The density and minimum direct gap of the 6 crystals that contain calcium in the following table are calculated values, obtained with PBE as implemented in the unnamed code.

```
crystal                 density (g/cm³)  minimum direct gap (eV)
CaTi2PbO6 (P4/mmm)                 6.03                     2.06
CaBe3O4 (Amm2)                     2.78                     3.83
SrCaTi2O6 (I-42m)                  4.49                     2.19
RbCa2Nb3O10 (P4/mmm)               4.25                     2.11
CaZn4CdO6 (Cm)                     5.09                     0.88
Ca4TaNbAl2O12 (I4/mmm)             4.77                     1.44
```

The minimum direct gap and the density tend to move in opposite directions: where the minimum direct gap is larger, the density is mostly lower. This is not without exceptions. CaTi2PbO6, whose minimum direct gap of 2.06 eV is larger than that of CaZn4CdO6 (0.88 eV), has a density of 6.03 g/cm³, which is higher than the 5.09 g/cm³ of CaZn4CdO6. Of all the crystals in the table, CaBe3O4 shows the largest minimum direct gap (3.83 eV) and CaZn4CdO6 the smallest (0.88 eV). Volumes from PBE tend to come out slightly larger than measured ones, which makes the densities slightly too low.